### Poisson's ratio and Grüneisen parameter of selected crystals of two elements

Calculated values of Poisson's ratio and Grüneisen parameter are tabulated for 7 crystals of two elements. The method is PET-OMAD-S and the program UPET 0.3.1.

```
crystal  structure  Poisson's ratio  Grüneisen parameter at 300 K
CuRh        P4/mmm           0.3523                          3.17
ScAg     CsCl type           0.3329                          1.89
Ni4Mo         I4/m           0.3220                          1.91
ZnRh     CsCl type           0.3121                          2.17
Al2Se3        R-3c           0.2856                          1.34
CoSb     NiAs type           0.2832                          1.58
SiGe         P-3m1           0.2456                          0.47
```

The Grüneisen parameter ranges from 0.47 for SiGe to 3.17 for CuRh. On the whole, the Poisson's ratio is higher where the Grüneisen parameter is larger. ZnRh and ScAg go against this: ZnRh has the larger Grüneisen parameter (2.17 against 1.89), yet its Poisson's ratio is lower (0.3121 against 0.3329).